The table below lists the calculated density and mean nearest-neighbour distance of 14 crystals of space group Immm. All values were obtained with PET-MAD-S 1.6 in UPET.

| crystal | density (g/cm³) | mean nearest-neighbour distance (Å) |
|---|---|---|
| W3Mo | 16.926 | 2.736 |
| Al4Cu | 3.836 | 2.694 |
| La3Ni4Si4 | 6.251 | 2.565 |
| Al2Ga | 4.222 | 2.829 |
| Li2TiO3 | 3.556 | 1.972 |
| Sc6GaN7 | 4.705 | 2.207 |
| Na3ClF2 | 2.533 | 2.342 |
| TiTa2C3 | 11.423 | 2.199 |
| Ir3RuO8 | 10.534 | 1.952 |
| Ca2ZnF6 | 3.874 | 2.220 |
| Ti2VCN2 | 5.473 | 2.098 |
| Y2AlSi2 | 4.271 | 2.693 |
| Zr3HfC3N | 8.190 | 2.323 |
| LiC | 1.338 | 1.731 |

Among these crystals, Al2Ga has the largest mean nearest-neighbour distance, at 2.829 Å, and LiC the smallest, at 1.731 Å. Within this set, mean nearest-neighbour distance and density vary without an evident link. A close match in mean nearest-neighbour distance does not guarantee a close match in density. W3Mo and Al4Cu lie at 2.736 Å and 2.694 Å in the one, yet at 16.926 g/cm³ and 3.836 g/cm³ in the other.